Outward shift of the neighbours, maximum shift of a host atom and defect formation energy of point defects in crystals that contain tin

With PET-OMat-S+D3(BJ) in UPET, the outward shift of the neighbours, maximum shift of a host atom and defect formation energy were calculated for 9 point defects in crystals that contain tin. The results are listed in the table.

```
crystal     crystal structure                                                                  defect  mean outward shift of neighbours (Å)  max. shift of a host atom (Å)  defect formation energy (eV)
Si5SnC6                  P3m1                               C vacancy (site 3 of 6), cell of 47 atoms                                  0.03                            0.1                         3.712
SnPb2I6                 P-3m1                                            Sn vacancy, cell of 35 atoms                                 −0.04                            0.1                         2.247
ZrSnSe4                 P-3m1                              Se vacancy (site 2 of 4), cell of 35 atoms                                  0.33                            0.4                         3.015
Ba3ZrSn2O9              P-3m1                              Ba vacancy (site 2 of 2), cell of 44 atoms                                  0.10                            0.1                         8.953
Sn4SeS7                    Pm                        Se-on-S antisite (site 7 of 7), cell of 24 atoms                                  0.02                            0.0                         0.280
SnS2                CdI2 type  Sn vacancy, −1.2% biaxial strain in the (0001) plane, cell of 26 atoms                                 −0.04                            0.8                         2.886
TiSn2Se6                P-3m1                                     Sn-on-Ti antisite, cell of 36 atoms                                  0.13                            0.1                         2.095
Sn2Se3S                  P3m1                              Se vacancy (site 2 of 3), cell of 23 atoms                                  0.03                            0.6                         1.406
PtSn2S6                 P-3m1                                      S-on-Sn antisite, cell of 36 atoms                                 −0.08                            0.2                         2.732
```

At the top of the range in defect formation energy stands the Ba vacancy in Ba3ZrSn2O9, with 8.953 eV. At the bottom stands the Se-on-S antisite in Sn4SeS7, with 0.280 eV. The defect formation energy and the outward shift of the neighbours are not related in any clear way here. If only the 4 crystals that contain selenium are taken, the mean defect formation energy is 1.699 eV. For the others, the mean is 4.106 eV. Neutral defects are considered. The energies are for atoms exchanged with the pure elements.